Crystals that contain cadmium: degree of spin polarisation near the Fermi level, mean nearest-neighbour distance and formation energy

The following values are calculated, not measured: degree of spin polarisation near the Fermi level, mean nearest-neighbour distance and formation energy for 13 crystals that contain cadmium, obtained with PBEsol in VASP.

\begin{tabular}{lrrrr}
\hline
crystal & structure & degree of spin polarisation (\%) & mean nearest-neighbour distance (Å) & formation energy (eV/atom) \\
\hline
CdNiO2 & P3m1 & 85 & 1.98 & -0.69 \\
MgCdCo2O4 & Pm & 94 & 1.97 & -1.20 \\
Zn4CdCoAu2 & R-3m & 17 & 2.57 & -0.06 \\
Mn3Zn2Cd & Cmmm & 55 & 2.64 & 0.22 \\
CeCdPd & P-62m & 57 & 2.87 & -0.52 \\
ErYGaCd & F-43m & 63 & 3.13 & -0.52 \\
CdCoO3 & cubic perovskite & 79 & 2.01 & -0.76 \\
CrCdSi & C2 & 13 & 2.47 & 0.20 \\
CdNi2Ru & Heusler & 57 & 2.58 & 0.32 \\
Mn3CdGe2 & P6/mmm & 38 & 2.49 & 0.07 \\
CdNi3O4 & Pm-3m & 21 & 2.17 & -0.50 \\
CdCoO2 & Pmc2\_1 & 87 & 2.00 & -0.80 \\
Ca2CdNiO6 & P4/mmm & 62 & 2.03 & -1.33 \\
\hline
\end{tabular}

CrCdSi shows the lowest degree of spin polarisation near the Fermi level (13 %), and MgCdCo2O4 the highest (94 %). There is a general tendency for the degree of spin polarisation near the Fermi level to be lower in crystals whose formation energy is higher, with some departures. This does not hold for CdNi2Ru and Zn4CdCoAu2. Although the formation energy of CdNi2Ru is higher (0.32 eV/atom compared with -0.06 eV/atom), its degree of spin polarisation near the Fermi level is higher (57 % compared with 17 %). A mean degree of spin polarisation near the Fermi level of 71 % is found for the 6 crystals that contain oxygen, compared with 43 % for the remainder.